### Table of minimum direct gaps, crystals of space group Pm

For 9 crystals of space group Pm, the minimum direct gaps were calculated in VASP with mBJ. The results are tabulated here. The structures used here were first relaxed with PBEsol. The column of mean atomic mass comes from the chemical formula alone.

<table>
<tr><th>crystal</th><th>mean atomic mass (u)</th><th>minimum direct gap (eV)</th></tr>
<tr><td>ZrHfTi2O8</td><td>41</td><td>3.9</td></tr>
<tr><td>SiGe4SnN8</td><td>39</td><td>3.2</td></tr>
<tr><td>ZrTi2Pb3O9</td><td>64</td><td>2.9</td></tr>
<tr><td>GaAl3As4</td><td>56</td><td>1.9</td></tr>
<tr><td>KInH2S2</td><td>37</td><td>1.3</td></tr>
<tr><td>ZrHfTi2S8</td><td>52</td><td>1.2</td></tr>
<tr><td>CdCu4HgSi2Se8</td><td>78</td><td>0.8</td></tr>
<tr><td>ZrHfTi2Se8</td><td>83</td><td>0.8</td></tr>
<tr><td>Ge6Te2Se3S</td><td>80</td><td>0.4</td></tr>
</table>

For ZrHfTi2O8 the minimum direct gap is 3.9 eV, the largest minimum direct gap listed. For Ge6Te2Se3S it is 0.4 eV, the smallest minimum direct gap listed. A larger minimum direct gap mostly goes with a lower mean atomic mass in this table. Compare ZrHfTi2O8 and KInH2S2: minimum direct gap 3.9 eV against 1.3 eV, mean atomic mass 41 u against 37 u. Despite the larger minimum direct gap, ZrHfTi2O8 has the higher mean atomic mass.